**Change in volume per atom, substitution energy and distance to the site's neighbours of bromine-doped crystals**

This table holds change in volume per atom, substitution energy and distance to the site's neighbours of 15 bromine-doped crystals. Each value is a MACE-MPA-0 result from MACE.

```
crystal       crystal structure                      defect  change in volume (%)  substitution energy (eV)  mean distance to neighbours (Å)
BaTiO3                      R3m  Br-doped, cell of 35 atoms                 6.379                       4.1                            2.528
NaLaZr2O6                  Imm2  Br-doped, cell of 30 atoms                 3.052                       3.6                            2.615
Hf2S                   P6_3/mmc  Br-doped, cell of 24 atoms                 0.985                       2.1                            2.758
OsSe2                      Pa-3  Br-doped, cell of 24 atoms                 0.762                       0.9                            2.597
CdCu2GeS4                Pmn2_1  Br-doped, cell of 32 atoms                 2.111                       0.4                            2.759
Mg6TeSe3S2                 P3m1  Br-doped, cell of 48 atoms                -0.189                       0.3                            2.873
CuCl                zinc blende  Br-doped, cell of 32 atoms                 1.177                       0.3                            2.469
Ga2CuAsSe2                I-4m2  Br-doped, cell of 30 atoms                 1.150                       0.2                            2.750
BaCu2Se2                 I4/mmm  Br-doped, cell of 25 atoms                 2.228                      -0.1                            3.114
CdHg2Te3                   P3m1  Br-doped, cell of 24 atoms                 1.846                      -0.3                            3.166
GeSnTeSe                    R3m  Br-doped, cell of 28 atoms                -0.821                      -0.4                            3.024
Ag2HgSnSe2S2                 C2  Br-doped, cell of 32 atoms                 2.175                      -0.5                            3.000
HfSeS                       R3m  Br-doped, cell of 24 atoms                -0.040                      -0.5                            2.847
In2S3                      R-3c  Br-doped, cell of 30 atoms                 2.567                      -0.5                            2.978
KSbSe2                     P2/c  Br-doped, cell of 32 atoms                -0.314                      -0.7                            2.900
```

The substitution energy ranges from -0.7 eV for Br-doped KSbSe2 to 4.1 eV for Br-doped BaTiO3. Sorting by substitution energy brings out an inverse trend. A higher substitution energy generally means a smaller distance to the site's neighbours. The tendency does not always hold. For Br-doped CdHg2Te3, the substitution energy is higher than for Br-doped KSbSe2 (-0.3 eV against -0.7 eV), and still its distance to the site's neighbours is larger (3.166 Å against 2.900 Å).